### Films that contain arsenic: computed density of states near the Fermi level and work function

We calculated the density of states near the Fermi level and work function of 15 films that contain arsenic. The method was PBE, and the program was CP2K 2026.2. The results are in the table. Before these calculations, the structures were relaxed with PBEsol.

```
crystal	crystal structure	film	DOS within 0.2 eV of the Fermi level (states/eV per atom)	work function (eV)
SrRu2As2(100)	I4/mmm	6.2 Å	0.59	3.974
BaNbMnAs2(100)	I-4m2	4.0 Å	0.48	4.011
Mo5As4(110)	I4/m	13.5 Å	0.57	4.102
Sn4As3(10-11)	R-3m	7.0 Å	0.30	4.257
Hf3As2S3(10-10)	P-62m	18.5 Å	0.14	4.342
CdCoAs(100)	P4/nmm	6.0 Å	0.83	4.345
Nb3Si3As2N(100)	–	10 Å, N at the surface	0.39	4.483
NbSiAs(100)	–	10 Å, As at the surface	0.40	4.526
InPt2As(100)	Pmn2_1	7.4 Å	0.38	4.555
Nb6AsP5(010)	Imm2	15.1 Å	0.41	4.650
InBAsN(11-20)	R3m	5.2 Å	0.12	4.666
AlNi2As(010)	Pmc2_1	16.7 Å	0.44	4.687
Ta2AsP(100)	Imm2	5.0 Å	0.69	4.775
TaNbAsP(100)	Imm2	8.4 Å	0.61	4.805
LiAuAsCl(010)	Pmmn	14.3 Å	0.16	4.867
```

The density of states near the Fermi level was highest for CdCoAs(100) (0.83 states/eV per atom) and lowest for InBAsN(11-20) (0.12 states/eV per atom). Knowing the density of states near the Fermi level did not help to predict the work function here. The two were not clearly related.